Change in volume per atom and distance to the site's neighbours of point defects in crystals that contain oxygen

The table below lists the change in volume per atom and distance to the site's neighbours of 21 point defects in crystals that contain oxygen, as calculated with MACE-MPA-0+D3(BJ) in MACE 0.3.16.

```
crystal     crystal structure                                                                defect  change in volume (%)  mean distance to neighbours (Å)
Sr2In2O5                 Ima2                                             S-doped, cell of 36 atoms                  2.47                             2.44
ScHO2                  Cmc2_1                                                               6.25% N                  1.76                             1.04
Ba2ZnGe2O7            P-42_1m                                            Sb-doped, cell of 24 atoms                  1.74                             1.97
Ta2O5                    C2/c                                                                 10% N                  1.68                             1.92
YTaO4                    P2/c                                            Sn-doped, cell of 24 atoms                  1.63                             2.11
HfTi3O8                  Immm                                                              11.1% Nb                  1.53                             2.01
Sr3LiSbO6                R-3c                                            Mn-doped, cell of 44 atoms                  1.43                             2.26
Sr2HfTiO6                I4/m                                                               8.33% N                  0.56                             1.99
Si2GeO6                    C2                                                               2.78% N                  0.55                             1.70
Ba2SnO4                I4/mmm                                            Nb-doped, cell of 35 atoms                  0.44                             2.03
AlCuO2                   R-3m  Zn-doped, +0.8% biaxial strain in the (0001) plane, cell of 28 atoms                  0.16                             2.06
BiVO4                  I4_1/a                                            As-doped, cell of 24 atoms                  0.09                             2.49
PbTiO3                   P4mm                                            Sb-doped, cell of 40 atoms                  0.01                             2.54
SrWO4                  I4_1/a                                                               12.5% N                 -0.07                             1.83
AlGaO3                     R3                                            Ge-doped, cell of 40 atoms                 -0.15                             1.95
ZnCdO2                   P3m1                                            Cu-doped, cell of 32 atoms                 -0.28                             2.04
MgGeO3                     Cm                                                              16.7% Cu                 -0.41                             2.14
HgO                      Pnma                                            Au-doped, cell of 32 atoms                 -1.65                             2.03
ZrTiPb2O6                Pmm2                                                                25% Bi                 -2.45                             2.61
BaSr2P2O8                R-3m                                             Y-doped, cell of 26 atoms                 -3.16                             2.66
GeO2                 P4_12_12                                             P-doped, cell of 24 atoms                 -4.34                             1.55
```

The change in volume per atom does not appear to follow the distance to the site's neighbours in any systematic way for the crystals listed here. Of all entries, the change in volume per atom is largest for S-doped Sr2In2O5 and smallest for P-doped GeO2, the values being 2.47 % and -4.34 % respectively.